Poisson's ratio, mean nearest-neighbour distance and bulk modulus computed for crystals of three elements

For 11 crystals of three elements we calculated the Poisson's ratio, mean nearest-neighbour distance and bulk modulus with PET-OMAD-S, using UPET, and the results are collected in the table below.

```
crystal,structure,Poisson's ratio,mean nearest-neighbour distance (Å),bulk modulus (GPa)
Zr3VC4,Cmmm,0.2146,2.2268,233.6
BaSiGe,R3m,0.2328,2.8054,45.7
Ta2NbN3,Imm2,0.2370,2.2078,310.2
W2TeO9,P-3m1,0.2644,1.8988,217.0
Ga4Sb3P,Pmm2,0.2706,2.5060,54.5
Ta4NbC5,I4/mmm,0.2839,2.2120,301.4
LuMg3Sc2,P-3m1,0.2904,3.0991,46.5
Nb6AlP,Pm-3,0.3156,2.5878,154.8
Ta2Nb4C3,C2/m,0.3272,2.1763,201.4
Y2GaN3,P3m1,0.3813,2.0981,124.1
Ag5Br2Cl3,Immm,0.4233,2.7295,54.5
```

Across the table, the bulk modulus ranges from 45.7 GPa for BaSiGe to 310.2 GPa for Ta2NbN3. The bulk modulus tends to run against the mean nearest-neighbour distance, being lower for most crystals whose mean nearest-neighbour distance is larger. Zr3VC4 and Y2GaN3 run against this tendency. Although the mean nearest-neighbour distance of Zr3VC4 is larger, 2.2268 Å as against 2.0981 Å, its bulk modulus (233.6 GPa) is higher than that of Y2GaN3 (124.1 GPa). Ta2NbN3 and Ta2Nb4C3 have nearly the same mean nearest-neighbour distance (2.2078 Å and 2.1763 Å), yet their bulk modulus differs clearly, 310.2 GPa against 201.4 GPa.